Unnamed-code calculations at the PBEsol level supplied the density of states near the Fermi level and volume per atom of the 9 crystals that contain tellurium collected here. Mean atomic masses are fixed by the formula alone and are not outputs of the calculations.

```
crystal              mean atomic mass (u)  DOS within 0.2 eV of the Fermi level (states/eV per atom)  volume per atom (Å³)
Sr2CoTeO6 (I4/m)                     45.8                                                        0.6                12.353
SrMnTeO (Cmcm)                       71.5                                                        0.3                22.369
In2GeTe2S2 (I-4m2)                   88.8                                                        0.3                25.888
CrTe (NiAs type)                     89.8                                                        0.7                20.873
SnSb2Te2S2 (R-3m)                    97.4                                                        0.1                26.168
TeSe (P4/mmm)                       103.3                                                        0.5                26.403
La2NiSiTe6 (P4/mmm)                 113.0                                                        0.6                27.520
Mg2Pb2Te3Se (Pmmm)                  115.6                                                        0.1                28.761
PtTe (P4_2/mmc)                     161.3                                                        0.1                26.166
```

Across the table, volumes per atom run from 12.353 Å³ for Sr2CoTeO6 to 28.761 Å³ for Mg2Pb2Te3Se. Sorting the table by mean atomic mass reveals a broad trend: crystals with a higher mean atomic mass mostly have a larger volume per atom too. The rule does not hold for every pair. PtTe has a higher mean atomic mass than TeSe (161.3 u against 103.3 u), yet a smaller volume per atom (26.166 Å³ against 26.403 Å³).